### Table of mean nearest-neighbour distance, band gap and surface energy for films that contain gallium

For 9 films that contain gallium, the mean nearest-neighbour distance, band gap and surface energy listed here were obtained from calculations with PBE, carried out in the unnamed code.

| crystal | crystal structure | film | mean nearest-neighbour distance (Å) | band gap (eV) | surface energy (J/m²) |
|---|---|---|---|---|---|
| ScAlGaN3(010) | C2/c | 4.6 Å | 2.06 | 0.86 | 1.916 |
| Ga3AlN4(010) | C2/m | 6.0 Å | 1.95 | 0.00 | 1.777 |
| GaInN2(010) | R-3m | 4.8 Å | 2.16 | 0.00 | 1.531 |
| LaGa2Ni(100) | Cmmm | 10.7 Å | 2.61 | 0.00 | 1.161 |
| Ga2CO(11-20) | P3m1 | 6.7 Å | 1.93 | 0.00 | 1.032 |
| CaGa2(11-20) | P6_3/mmc | 4.5 Å | 2.74 | 0.00 | 0.911 |
| GaInAsN(11-20) | R3m | 7.6 Å | 2.10 | 0.51 | 0.525 |
| GaHg2PtPb2(11-20) | R-3m | 7.1 Å | 2.83 | 0.00 | 0.407 |
| GaIn4Sb5(11-20) | R3m | 4.6 Å | 2.77 | 1.03 | 0.287 |

Crystals with a higher surface energy tend, on the whole, to have a smaller mean nearest-neighbour distance. The tendency does not hold for ScAlGaN3(010) and Ga2CO(11-20). With a surface energy of 1.916 J/m², ScAlGaN3(010) lies above Ga2CO(11-20) at 1.032 J/m², yet the mean nearest-neighbour distance of ScAlGaN3(010) is larger, with 2.06 Å against 1.93 Å. The 4 crystals that contain nitrogen have a mean surface energy of 1.437 J/m², while the remaining crystals have a mean of 0.760 J/m². The highest surface energy in the table belongs to ScAlGaN3(010) (1.916 J/m²). The lowest is that of GaIn4Sb5(11-20) (0.287 J/m²).